We calculate the defect formation energy and gap between filled and empty levels of 14 point defects in crystals that contain indium with PBE+D3(BJ), using GPAW, and collect the results below.

| crystal | crystal structure | defect | defect formation energy (eV) | gap between filled and empty levels (eV) |
|---|---|---|---|---|
| Ga2In2TeSe3 | P3m1 | Te-on-Se antisite (site 3 of 3), cell of 32 atoms | 0.4 | 0.097 |
| In4TeSeS2 | P3m1 | Te vacancy, −1.5% biaxial strain in the (0001) plane, cell of 31 atoms | 1.1 | 0.521 |
| Ga2In2SeS3 | P3m1 | S-on-Se antisite, +1.5% biaxial strain in the (0001) plane, cell of 32 atoms | -0.4 | 0.610 |
| GaIn5Te2Se4 | P3m1 | Ga-on-Te antisite (site 2 of 2), cell of 36 atoms | 1.9 | 0.000 |
| Ga3InSe4 | P3m1 | In interstitial, −1% biaxial strain in the (0001) plane, cell of 33 atoms | 2.0 | 0.000 |
| Ga3InS4 | P3m1 | S vacancy (site 3 of 4), cell of 31 atoms | 3.2 | 0.497 |
| In4TeSe2S | R3m | Te vacancy, cell of 31 atoms | 1.6 | 0.279 |
| InSe | P6_3/mmc | In-on-Se antisite, cell of 32 atoms | 3.6 | 0.000 |
| In2SeS | R3m | S-on-Se antisite, cell of 28 atoms | -0.3 | 0.546 |
| GaInSeS | P-3m1 | In-on-Ga antisite, cell of 32 atoms | 0.1 | 0.672 |
| Ga3InSe2S2 | P3m1 | Ga-on-In antisite, cell of 32 atoms | -0.3 | 0.971 |
| Ga3InSe3S | P3m1 | Ga vacancy (next to 1 Ga and 3 S), +2% biaxial strain in the (0001) plane, cell of 31 atoms | 2.9 | 0.000 |
| Ga6In2Se5S3 | P3m1 | Se vacancy (site 5 of 5), cell of 47 atoms | 2.8 | 0.503 |
| Ga7InSe8 | P3m1 | Se vacancy (site 1 of 8), cell of 47 atoms | 2.9 | 0.303 |

A higher defect formation energy usually goes with a smaller gap between filled and empty levels in this set. Compare the S vacancy in Ga3InS4 and the Ga-on-Te antisite in GaIn5Te2Se4. The defect formation energy of the S vacancy in Ga3InS4 is higher, 3.2 eV against 1.9 eV, yet its gap between filled and empty levels of 0.497 eV is larger than the 0.000 eV of the Ga-on-Te antisite in GaIn5Te2Se4. The In-on-Se antisite in InSe has the highest defect formation energy in the table, at 3.6 eV, and the S-on-Se antisite in Ga2In2SeS3 the lowest, at -0.4 eV. All defects are neutral, and their energies refer to atoms exchanged with the pure elements.